Each row of the table belongs to one of 7 crystals that contain zirconium and shows its band gap, effective hole mass and effective electron mass, as SIESTA calculates them with PBEsol+U. PBE provides the relaxed crystal structures that these calculations start from.

| crystal | band gap (eV) | hole mass (mₑ) | electron mass (mₑ) |
|---|---|---|---|
| ZrHfTiO6 (P3m1) | 2.27 | 0.701 | 1.8 |
| KZr2BiO6 (C2/m) | 2.97 | 0.694 | 1.2 |
| ZrTiGe2O6 (I4mm) | 1.58 | 0.722 | 0.4 |
| NaZr2BiO6 (C2/m) | 3.27 | 1.792 | 1.5 |
| ZrTi2Pb3O9 (P4mm) | 2.26 | 0.599 | 0.3 |
| ZrHfSi2O8 (I-4) | 4.13 | 1.528 | 6.2 |
| ZrHfTi2O8 (I-4) | 3.35 | 1.769 | 3.6 |

The band gap and the effective electron mass tend to rise together: a larger band gap usually comes with a larger effective electron mass. KZr2BiO6 runs against this tendency: its band gap is larger than that of ZrHfTiO6 (2.97 eV against 2.27 eV), yet its effective electron mass is smaller (1.2 mₑ against 1.8 mₑ).

The results do not tell us whether each of these crystals can be made. Some are known only on paper.